Below are 7 crystals of space group Amm2. Their density of states near the Fermi level, formation energy and mean nearest-neighbour distance come from PBEsol calculations carried out in VASP.

```
crystal     DOS within 0.2 eV of the Fermi level (states/eV per atom)  formation energy (eV/atom)  mean nearest-neighbour distance (Å)
NiPdSi                                                           0.25                     -0.6300                                2.339
Ta3W2N5                                                          0.35                     -0.9399                                2.199
Nb2CrWN4                                                         0.38                     -0.9495                                2.144
Zn3GaNi3As                                                       0.44                     -0.1234                                2.509
La2ZnSi                                                          0.84                     -0.5234                                2.825
Co5PdSiGe2                                                       0.88                     -0.2715                                2.287
MnFeCo3Pd3                                                       0.98                      0.0333                                2.531
```

The formation energy and the mean nearest-neighbour distance tend to rise together: a higher formation energy usually means a larger mean nearest-neighbour distance. For Zn3GaNi3As and La2ZnSi, the formation energy is -0.1234 eV/atom and -0.5234 eV/atom, and the mean nearest-neighbour distance is 2.509 Å and 2.825 Å. Here the crystal with the higher formation energy has the smaller mean nearest-neighbour distance, against the tendency. La2ZnSi has the largest mean nearest-neighbour distance in the table, 2.825 Å, and Nb2CrWN4 the smallest, 2.144 Å. Calculations of this kind do not show whether all of these crystals can be made. Some of them exist only on paper.